Calculated values of longitudinal speed of sound, transverse speed of sound and Young's modulus are given for 14 crystals of space group I4/mcm. The calculations used r2SCAN in the unnamed code.

```
crystal  longitudinal speed of sound (km/s)  transverse speed of sound (km/s)  Young's modulus (GPa)
CoGe2                                  5.54                              3.05                 197.05
RuGe2                                  5.58                              3.00                 205.37
Th2AlH4                                4.71                              2.80                 166.82
Th2GaH4                                4.50                              2.65                 166.84
Ta2Ni                                  4.91                              2.56                 259.85
RuSn2                                  4.84                              2.68                 175.50
Ta2Pt                                  4.78                              2.54                 295.27
In2Pt                                  3.67                              1.79                  99.05
Ta2Co                                  4.76                              2.32                 219.88
CoMo2                                  6.61                              3.45                 314.13
CuIr2                                  4.39                              1.80                 166.06
V2Co                                   6.55                              3.01                 177.54
Th2InH4                                4.35                              2.56                 157.77
SrTiO3                                 7.94                              4.46                 258.41
```

Values of Young's modulus range from 99.05 GPa for In2Pt to 314.13 GPa for CoMo2. Where the Young's modulus is higher, the longitudinal speed of sound is mostly higher too. Ta2Pt and V2Co run against this: Ta2Pt has the higher Young's modulus (295.27 GPa against 177.54 GPa), yet its longitudinal speed of sound is lower, 4.78 km/s against 6.55 km/s. The Young's modulus is almost equal for RuSn2 and V2Co, at 175.50 GPa and 177.54 GPa, yet their longitudinal speed of sound differs clearly, 4.84 km/s against 6.55 km/s. Crystals that contain tantalum (3 in the table) average 258.33 GPa in Young's modulus, and the rest 189.50 GPa.